Below are the outward shift of the neighbours, maximum shift of a host atom and density of states near the Fermi level of 8 point defects in crystals that contain aluminium, all calculated with PBEsol in the unnamed code.

```
crystal	crystal structure	defect	mean outward shift of neighbours (Å)	max. shift of a host atom (Å)	DOS within 0.4 eV of the Fermi level (states/eV per atom)
AlGaAsN	P3m1	N vacancy, cell of 35 atoms	-0.2	0.91	0.20
Lu2AlGaB8	Amm2	Ga-on-B antisite (site 2 of 5), cell of 24 atoms	0.2	0.26	0.14
Hf3Al4C6	R-3m	Hf vacancy (site 1 of 2), cell of 51 atoms	0.1	0.14	0.24
Zr2Al3Au	R-3m	Au vacancy, cell of 47 atoms	-0.1	0.12	0.78
Al2CoCu	P4/mmm	Al-on-Cu antisite, cell of 32 atoms	0.0	0.10	0.41
La2Al2I	P6_3/mmc	La vacancy, cell of 29 atoms	0.0	0.06	0.56
Y2Al4FeGe2	I4/mmm	Ge-on-Al antisite, cell of 36 atoms	0.0	0.06	0.37
Ti3Al8W	Amm2	W-on-Ti antisite (site 1 of 3), cell of 36 atoms	0.0	0.02	0.53
```

The largest maximum shift of a host atom belongs to the N vacancy in AlGaAsN (0.91 Å), while the W-on-Ti antisite in Ti3Al8W has the smallest (0.02 Å). Broadly speaking, a crystal with a higher density of states near the Fermi level has a smaller maximum shift of a host atom, but the pattern is not strict. Against this, the Au vacancy in Zr2Al3Au has a higher density of states near the Fermi level than the Ge-on-Al antisite in Y2Al4FeGe2 (0.78 states/eV per atom against 0.37 states/eV per atom), while its maximum shift of a host atom is larger: 0.12 Å against 0.06 Å.